Listed below are 9 crystals of three elements together with their bulk modulus and volume per atom, as calculated in MACE at the MACE-MPA-0 level.

| crystal | structure | bulk modulus (GPa) | volume per atom (Å³) |
|---|---|---|---|
| CrMoC2 | P-3m1 | 400.9 | 9.5 |
| Fe2Co3Ni | P3m1 | 158.5 | 11.4 |
| Fe3CoNi3 | Imm2 | 169.9 | 11.4 |
| TiNiSi2 | P4/mmm | 187.2 | 12.5 |
| Fe2CoPt | Pmmm | 191.1 | 12.9 |
| ScIrSi3 | I4mm | 135.8 | 16.2 |
| MgAgP | Pnma | 77.1 | 17.7 |
| Mg2HgS3 | P6_3mc | 53.8 | 24.5 |
| K3ICl2 | P-6m2 | 16.6 | 36.7 |

The highest bulk modulus in the table belongs to CrMoC2, at 400.9 GPa, and the lowest to K3ICl2, at 16.6 GPa. As a general trend, a crystal with a higher bulk modulus tends to have a smaller volume per atom. Compare Fe2CoPt with Fe2Co3Ni. The bulk modulus is 191.1 GPa for Fe2CoPt and 158.5 GPa for Fe2Co3Ni, so Fe2CoPt has the higher bulk modulus, but its volume per atom is larger: 12.9 Å³ against 11.4 Å³.